## Table of mean nearest-neighbour distance and density of states near the Fermi level for films that contain tungsten

The table lists the mean nearest-neighbour distance and density of states near the Fermi level of 11 films that contain tungsten. All values come from calculations with PBE in SIESTA.

| crystal | crystal structure | film | mean nearest-neighbour distance (Å) | DOS within 0.2 eV of the Fermi level (states/eV per atom) |
|---|---|---|---|---|
| WP(110) | I4_1md | 6.8 Å | 2.375 | 0.755 |
| W3Mo2(100) | C2/m | 7.0 Å | 2.647 | 0.872 |
| TaW2(001) | Fmmm | 20.2 Å | 2.746 | 0.564 |
| W2Mo(001) | I4/mmm | 9.5 Å | 2.670 | 1.010 |
| WN(11-20) | WC type | 11.5 Å | 2.155 | 0.503 |
| NbWMo(010) | Fmm2 | 11.4 Å | 2.735 | 0.820 |
| Ni4W(001) | I4/m | 3.6 Å | 2.411 | 1.282 |
| Rh3W(0001) | P6_3/mmc | 10.8 Å | 2.625 | 1.105 |
| WMo(110) | – | 9 Å, W at the surface | 2.689 | 0.750 |
| WMoN(110) | I4_1md | 4.5 Å | 1.986 | 1.026 |
| Ti2W3(110) | – | 11 Å, Ti at the surface | 2.734 | 1.105 |

The density of states near the Fermi level and the mean nearest-neighbour distance show no clear relation in this table. At 1.282 states/eV per atom, the density of states near the Fermi level of Ni4W(001) is the highest in the table. The lowest density of states near the Fermi level belongs to WN(11-20), with 0.503 states/eV per atom.